Band gap and formation energy of crystals that contain oxygen

We used Quantum ESPRESSO with PBEsol to calculate the band gap and formation energy of 8 crystals that contain oxygen. The table shows the values.

```
crystal,structure,band gap (eV),formation energy (eV/atom)
SiO2,P4_12_12,5.587,-2.87
MgHfTiO5,Amm2,3.100,-3.23
Mg3TeO6,R-3,2.938,-2.15
HfSnO4,P-42_1m,2.563,-2.65
MgZn3O4,R3m,1.023,-1.76
IrO2,Pa-3,0.000,-0.81
HfSnO2,P321,0.000,-1.65
Li4MoO4,I4/m,0.000,-1.93
```

- The highest formation energy in the table is that of IrO2, -0.81 eV/atom. The lowest is that of MgHfTiO5, -3.23 eV/atom.
- In general, a higher formation energy goes with a smaller band gap, with some exceptions.
- An exception is SiO2. Its formation energy is higher than that of MgHfTiO5 (-2.87 eV/atom against -3.23 eV/atom), but its band gap is larger: 5.587 eV against 3.100 eV.